Table: ionisation energy and band gap of films with (10-10) faces that contain selenium

Entries: 16 films with (10-10) faces that contain selenium. Columns: ionisation energy and band gap, as calculated with HSE06@PBE in GPAW. Relaxation was done separately, with PBEsol, ahead of these calculations.

| crystal | crystal structure | film | ionisation energy (eV) | band gap (eV) |
|---|---|---|---|---|
| Zn4TeSe3(10-10) | – | 14 Å, Te at the surface | 5.4 | 1.867 |
| Pb6SeS5(10-10) | P-3m1 | 3.6 Å | 5.0 | 1.490 |
| Cd3Se2S(10-10) | – | 11 Å, S at the surface | 6.4 | 2.064 |
| Sn3Te2Se(10-10) | P-3m1 | 15.1 Å | 4.3 | 0.273 |
| Zn2CdSe3(10-10) | P6_3mc | 3.5 Å | 6.2 | 2.854 |
| MgSe(10-10) | wurtzite | 11.0 Å | 6.9 | 3.589 |
| CdSe(10-10) | – | 11 Å, Se at the surface | 6.2 | 1.935 |
| Cd3TeSe2(10-10) | – | 11 Å, Te at the surface | 5.5 | 1.464 |
| Al6SeC3S2(10-10) | – | 10 Å, Al at the surface | 5.3 | 2.422 |
| Zn3Te2Se(10-10) | – | 11 Å, Se at the surface | 5.9 | 2.421 |
| Cd3Te2Se(10-10) | – | 12 Å, Se at the surface | 5.9 | 1.865 |
| ZnSe(10-10) | wurtzite | 6.9 Å | 6.3 | 2.861 |
| Zn4Se3S(10-10) | – | 14 Å, S at the surface | 6.5 | 2.769 |
| Zn2TeSe(10-10) | – | 7 Å, Se at the surface | 6.2 | 2.759 |
| Al5InSeC3S2(10-10) | – | 10 Å, In at the surface | 5.0 | 1.720 |
| Si5Se2O8(10-10) | – | 7 Å, Se at the surface | 6.8 | 2.559 |

The band gap spans 0.273 eV (Sn3Te2Se(10-10)) to 3.589 eV (MgSe(10-10)). The ionisation energy and the band gap tend to rise together, with some exceptions. Cd3Te2Se(10-10) and Al6SeC3S2(10-10) run against this: Cd3Te2Se(10-10) has the higher ionisation energy (5.9 eV against 5.3 eV), yet its band gap is smaller, 1.865 eV against 2.422 eV.